The table below covers 7 crystals of space group P6_3/mmc that contain nitrogen. Its columns give the lattice parameter a and density. None of these values was measured. They come from r2SCAN+D3(BJ) calculations in the unnamed code. The column for mean atomic mass needs no calculation. The formula gives it directly.

```
crystal   a (Å)  mean atomic mass (u)  density (g/cm³)
MgMoN2   2.8985                 37.07              6.5
W2N3     2.8884                 81.94             12.2
Ti3GaN2  2.9817                 40.22              5.8
Ti3InN2  3.0358                 47.74              6.4
AlN      3.2833                 20.49              3.5
MoN      2.8350                 54.98              9.2
Ti3AlN2  2.9642                 33.10              4.7
```

Of all crystals here, W2N3 has the highest density: 12.2 g/cm³. AlN has the lowest density: 3.5 g/cm³. In most cases a higher density goes with a higher mean atomic mass. MgMoN2 and Ti3GaN2 break the pattern. MgMoN2 has the higher density, at 6.5 g/cm³ against 5.8 g/cm³. Its mean atomic mass, 37.07 u, is lower than the 40.22 u of Ti3GaN2. Look at the volume per atom: 11.572 Å³ for Ti3GaN2 and 9.530 Å³ for MgMoN2. The atoms of Ti3GaN2 are heavier, but they are spread over more room. Since density is mean atomic mass divided by volume per atom, Ti3GaN2 comes out less dense. Look at Ti3AlN2 4.7 g/cm³, Ti3GaN2 5.8 g/cm³, Ti3InN2 6.4 g/cm³. One element goes down the group, and the density grows step by step.